The table lists 9 point defects in crystals that contain nitrogen together with their maximum shift of a host atom, defect formation energy and density of states near the Fermi level. All values were calculated with r2SCAN in the unnamed code.

| crystal | crystal structure | defect | max. shift of a host atom (Å) | defect formation energy (eV) | DOS within 0.4 eV of the Fermi level (states/eV per atom) |
|---|---|---|---|---|---|
| Ta3Nb4VN8 | Cm | Nb vacancy (site 3 of 4), cell of 31 atoms | 0.15 | 3.68 | 0.2 |
| Ti3CN2 | P-3m1 | Ti vacancy (next to 6 N), cell of 23 atoms | 0.09 | 4.07 | 0.2 |
| ZrN | I4/mmm | B interstitial, +1.6% biaxial strain in the (001) plane, cell of 33 atoms | 1.48 | 3.28 | 0.3 |
| Ta2W2CN3 | Cmm2 | C vacancy, cell of 31 atoms | 0.06 | 3.14 | 0.3 |
| ZrHf2NbN4 | Cmmm | C interstitial, cell of 33 atoms | 0.34 | 6.55 | 0.3 |
| Zr2HfTi2N5 | Cm | Ti-on-Zr antisite (site 2 of 2), cell of 30 atoms | 0.06 | 0.11 | 0.4 |
| TaW2Mo2N5 | P-6m2 | Mo vacancy, cell of 39 atoms | 0.13 | -0.83 | 0.4 |
| Zr3CN | R-3 | C interstitial, cell of 31 atoms | 0.14 | -1.71 | 0.5 |
| Y8C3N | R-3m | N-on-C antisite, cell of 24 atoms | 0.02 | -2.34 | 0.7 |

The defect formation energy is highest for the C interstitial in ZrHf2NbN4 (6.55 eV) and lowest for the N-on-C antisite in Y8C3N (-2.34 eV). For most crystals here, the density of states near the Fermi level and the defect formation energy change in opposite directions. A higher density of states near the Fermi level usually comes with a lower defect formation energy. The tendency does not hold everywhere. Take the C interstitial in ZrHf2NbN4 and the Nb vacancy in Ta3Nb4VN8. The density of states near the Fermi level of the C interstitial in ZrHf2NbN4 is 0.3 states/eV per atom and that of the Nb vacancy in Ta3Nb4VN8 is 0.2 states/eV per atom, so the C interstitial in ZrHf2NbN4 has the higher density of states near the Fermi level. Even so, the defect formation energy of the C interstitial in ZrHf2NbN4 is higher than that of the Nb vacancy in Ta3Nb4VN8, 6.55 eV compared with 3.68 eV.